# Crystals of space group P2_1/c that contain selenium: calculated volume per atom and density

This table gathers calculated values of volume per atom and density for 11 crystals of space group P2_1/c that contain selenium. The calculations used PET-OMat-S and were run in UPET. We list the mean atomic mass for reference. It follows from the formula.

<table>
<tr><th>crystal</th><th>mean atomic mass (u)</th><th>volume per atom (Å³)</th><th>density (g/cm³)</th></tr>
<tr><td>CrSe2O6</td><td>34.0</td><td>15.267</td><td>3.697</td></tr>
<tr><td>Pd7Se2</td><td>100.3</td><td>16.092</td><td>10.352</td></tr>
<tr><td>Ti2SeS</td><td>51.7</td><td>16.420</td><td>5.227</td></tr>
<tr><td>SnSe2O6</td><td>41.4</td><td>17.574</td><td>3.912</td></tr>
<tr><td>MnTeSe</td><td>87.2</td><td>19.030</td><td>7.606</td></tr>
<tr><td>Pt5Se4</td><td>143.5</td><td>19.148</td><td>12.442</td></tr>
<tr><td>OsSbSe</td><td>130.3</td><td>20.570</td><td>10.520</td></tr>
<tr><td>NbVSe4</td><td>76.6</td><td>21.160</td><td>6.013</td></tr>
<tr><td>Ag2Se</td><td>98.2</td><td>21.821</td><td>7.476</td></tr>
<tr><td>BaPSe3</td><td>81.0</td><td>30.388</td><td>4.428</td></tr>
<tr><td>K3GaSe3</td><td>60.6</td><td>32.934</td><td>3.054</td></tr>
</table>

No clear trend links the mean atomic mass to the volume per atom within this table. K3GaSe3 shows the largest volume per atom in the table, at 32.934 Å³, while CrSe2O6 shows the smallest, at 15.267 Å³.